## Density of states near the Fermi level, change in volume per atom, distance to the site's neighbours and substitution energy in a set of arsenic-doped crystals

This table presents the density of states near the Fermi level, change in volume per atom, distance to the site's neighbours and substitution energy of 10 arsenic-doped crystals. The values were computed with r2SCAN+SOC using the unnamed code.

```
crystal   crystal structure                      defect  DOS within 0.4 eV of the Fermi level (states/eV per atom)  change in volume (%)  mean distance to neighbours (Å)  substitution energy (eV)
Pd                      fcc  As-doped, cell of 27 atoms                                                        1.5                 0.082                            2.749                     −1.18
Ti6SiGe2              P-62m  As-doped, cell of 54 atoms                                                        0.6                 0.073                            2.591                     −0.72
V3Ge                  Pm-3n  As-doped, cell of 32 atoms                                                        1.2                −0.226                            2.639                     −0.62
Nb3Si                 Pm-3n  As-doped, cell of 32 atoms                                                        1.0                 0.222                            2.873                     −0.13
Nb5Si3             P6_3/mcm  As-doped, cell of 32 atoms                                                        0.6                 0.280                            2.828                     −0.05
TaAl3                I4/mmm  As-doped, cell of 36 atoms                                                        0.2                 0.184                            2.838                      1.43
Ir                      fcc  As-doped, cell of 36 atoms                                                        0.9                 0.286                            2.739                      1.52
FeSi              CsCl type  As-doped, cell of 32 atoms                                                        0.6                 1.577                            2.392                      2.53
TaC               rock salt  As-doped, cell of 54 atoms                                                        0.3                 0.117                            2.193                      5.14
NbN                 WC type  As-doped, cell of 36 atoms                                                        0.1                 0.376                            2.381                      5.40
```

Among the crystals in the table, As-doped Pd has the highest density of states near the Fermi level, at 1.5 states/eV per atom, while As-doped NbN has the lowest, at 0.1 states/eV per atom. A higher density of states near the Fermi level is usually accompanied by a lower substitution energy in this table. Not every crystal fits. As-doped Nb3Si has a higher density of states near the Fermi level than As-doped Ti6SiGe2 (1.0 states/eV per atom against 0.6 states/eV per atom), but a higher substitution energy (−0.13 eV against −0.72 eV).

Each defect is taken to be neutral, and its energy is for atoms exchanged with the pure elements.